### Density of states near the Fermi level, mean nearest-neighbour distance and work function across films with (10-10) faces

We run LDA calculations in VASP on 16 films with (10-10) faces and collect their density of states near the Fermi level, mean nearest-neighbour distance and work function in the table below.

\begin{tabular}{lrrrrr}
\hline
crystal & crystal structure & film & DOS within 0.2 eV of the Fermi level (states/eV per atom) & mean nearest-neighbour distance (Å) & work function (eV) \\
\hline
Ba2TiNbS6(10-10) & P-3m1 & 17.3 Å & 0.109 & 2.5531 & 3.934 \\
Cu3PtSn2(10-10) & – & 11 Å, Pt at the surface & 0.357 & 2.4562 & 4.366 \\
CuPtSn2(10-10) & P-3m1 & 3.5 Å & 0.437 & 2.5794 & 4.572 \\
PdSb(10-10) & NiAs type & 14.1 Å & 0.534 & 2.6814 & 4.830 \\
Zr2HfN3(10-10) & P-3m1 & 5.5 Å & 0.535 & 2.0633 & 4.016 \\
Mo3AsP2(10-10) & – & 8 Å, As at the surface & 0.606 & 2.3804 & 4.911 \\
MoP(10-10) & – & 8 Å, P at the surface & 0.662 & 2.3631 & 5.021 \\
TiO(10-10) & P-62m & 7.1 Å & 0.725 & 1.9897 & 3.801 \\
TaVC2(10-10) & R-3m & 4.4 Å & 0.742 & 2.0058 & 4.361 \\
CuO(10-10) & wurtzite & 8.1 Å & 1.054 & 1.8488 & 6.063 \\
CoAgSb2(10-10) & P-3m1 & 3.5 Å & 1.150 & 2.5313 & 4.867 \\
Ru(10-10) & – & 9 Å, Ru at the surface & 1.252 & 2.5842 & 5.088 \\
NiCu(10-10) & R-3m & 5.6 Å & 1.299 & 2.3818 & 5.169 \\
Pd3Ir(10-10) & P-3m1 & 9.4 Å & 1.705 & 2.6434 & 5.636 \\
PtIr(10-10) & R-3m & 4.0 Å & 1.803 & 2.5874 & 5.769 \\
NiPt(10-10) & R-3m & 4.6 Å & 1.929 & 2.4433 & 5.663 \\
\hline
\end{tabular}

Work function and density of states near the Fermi level tend to move together here: a larger work function usually comes with a higher density of states near the Fermi level. CuPtSn2(10-10) breaks this: its work function is 4.572 eV against 3.801 eV for TiO(10-10), so it has the larger work function, yet its density of states near the Fermi level of 0.437 states/eV per atom is lower than the 0.725 states/eV per atom of TiO(10-10).

We also see it for PdSb(10-10) compared with TaVC2(10-10): PdSb(10-10) has the larger work function, 4.830 eV to 4.361 eV, while its density of states near the Fermi level of 0.534 states/eV per atom is lower than the 0.742 states/eV per atom we get for TaVC2(10-10). The work function runs from 3.801 eV for TiO(10-10) up to 6.063 eV for CuO(10-10).